## Progress table: maximum shift of a host atom, maximum gap near the Fermi level and outward shift of the neighbours of point defects in crystals that contain copper

In this round I calculated maximum shift of a host atom, maximum gap near the Fermi level and outward shift of the neighbours for 8 point defects in crystals that contain copper using VASP with r2SCAN, and I list the values here.

| crystal | crystal structure | defect | max. shift of a host atom (Å) | max. gap near the Fermi level (eV) | mean outward shift of neighbours (Å) |
|---|---|---|---|---|---|
| Li2Cu2TeSe | P4mm | Te vacancy, cell of 23 atoms | 0.29 | 1.065 | −0.125 |
| Cu2O | Pn-3m | Cu vacancy, cell of 23 atoms | 0.11 | 0.835 | −0.113 |
| Rb3CuO2 | P2_1/c | O vacancy (7-fold site), cell of 23 atoms | 0.18 | 1.219 | −0.078 |
| MgCuP | Pnma | Mg vacancy, cell of 23 atoms | 0.11 | 0.410 | −0.004 |
| Cu7AgO4 | R-3m | Cu vacancy (site 3 of 3), cell of 23 atoms | 0.21 | 0.783 | −0.112 |
| ZnCu2O4 | I4_1/a | Zn-on-Cu antisite, cell of 28 atoms | 0.10 | 0.322 | 0.083 |
| Cu3N | ReO3 type | N vacancy, cell of 31 atoms | 0.11 | 0.515 | −0.114 |
| Cu3TeS3Cl | R3m | Cu vacancy, cell of 31 atoms | 0.12 | 1.105 | 0.015 |

I see a general tendency for a larger maximum gap near the Fermi level to go with a larger maximum shift of a host atom. The trend does not hold for the O vacancy in Rb3CuO2 and the Te vacancy in Li2Cu2TeSe. Although the maximum gap near the Fermi level of the O vacancy in Rb3CuO2 is larger (1.219 eV compared with 1.065 eV), its maximum shift of a host atom of 0.18 Å is smaller than the 0.29 Å of the Te vacancy in Li2Cu2TeSe.